We calculated the longitudinal speed of sound, Young's modulus and band gap of 8 crystals that contain arsenic with r2SCAN, using VASP, and collect the results here.

```
crystal	longitudinal speed of sound (km/s)	Young's modulus (GPa)	band gap (eV)
AlGa5As6 (P3m1)	5.23	117.1	1.07
Cu3AsSe4 (P-43m)	4.23	63.0	0.00
Al4As3P (Amm2)	6.48	117.6	1.64
In6SbAs5 (P3m1)	4.03	68.3	0.00
AlGa2As3 (I-4m2)	5.35	115.0	1.36
Fe3As (Pm-3n)	5.40	178.8	0.00
Ga6SbAsP4 (C222)	5.60	125.6	1.15
Al4Bi2SbAs (P-42m)	4.31	79.4	0.76
```

With almost equal longitudinal speed of sound (5.35 km/s for AlGa2As3, 5.40 km/s for Fe3As), these two still differ clearly in band gap: 1.36 eV against 0.00 eV. If you sort the crystals by longitudinal speed of sound, the band gap mostly increases along with it, though a few crystals break the pattern. One exception is Fe3As, with a longitudinal speed of sound of 5.40 km/s and a band gap of 0.00 eV, compared with AlGa5As6, with a longitudinal speed of sound of 5.23 km/s and a band gap of 1.07 eV. Its longitudinal speed of sound is higher, but its band gap is smaller. Crystals that contain aluminium, 4 in this table, average 1.21 eV in band gap, while the others average 0.29 eV.